Point defects in crystals that contain tungsten: density of states near the Fermi level and maximum atomic spin moment

The table lists density of states near the Fermi level and maximum atomic spin moment for 6 point defects in crystals that contain tungsten. All values were calculated with PBEsol in the unnamed code.

```
crystal   crystal structure                                             defect  DOS within 0.4 eV of the Fermi level (states/eV per atom)  max. spin moment of an atom (μB)
ReW6                   C2/m                         Mn-doped, cell of 28 atoms                                                        0.6                               2.4
NaTiWO4                   –                Na vacancy, sheet, cell of 27 atoms                                                        0.4                               0.3
Co3W               P6_3/mmc                         Zn-doped, cell of 24 atoms                                                        0.8                               0.3
HfTi2WO8               Cmm2  Hf-on-Ti antisite (site 1 of 2), cell of 24 atoms                                                        0.4                               0.3
WSi2                 I4/mmm                                             10% Fe                                                        0.4                               2.6
WMoN2                  P3m1                                           11.1% Mn                                                        0.7                               1.1
```

Is maximum atomic spin moment related to density of states near the Fermi level in this table? Not in any clear way.